Mean nearest-neighbour distances for a set of crystals of two elements

With PET-MAD-S 1.6 in UPET 0.3.1, the mean nearest-neighbour distances were calculated for 12 crystals of two elements. The table collects the results. The mean atomic mass is not a result of the calculations. It follows directly from the chemical formula.

```
crystal  structure  mean nearest-neighbour distance (Å)  mean atomic mass (u)
Zr5Bi4    P6_3/mcm                                2.990                 143.6
IrSb3         Im-3                                2.635                 139.4
HfAl        P4/mmm                                2.945                 102.7
MgTe2         R-3m                                2.828                  93.2
TaAl3       P4/mmm                                2.799                  65.5
BaO2          Pnma                                1.816                  56.4
NiSi          Pnma                                2.266                  43.4
MgNi     CsCl type                                2.606                  41.5
ScS      rock salt                                2.606                  38.5
Ga2O3         C2/m                                1.862                  37.5
SiO2          C2/c                                1.608                  20.0
SiO2      P6_3/mmc                                1.602                  20.0
```

A larger mean nearest-neighbour distance usually goes with a higher mean atomic mass in this table, with some exceptions. Not every pair follows this. ScS has a larger mean nearest-neighbour distance than BaO2, 2.606 Å against 1.816 Å, yet its mean atomic mass is lower: 38.5 u against 56.4 u.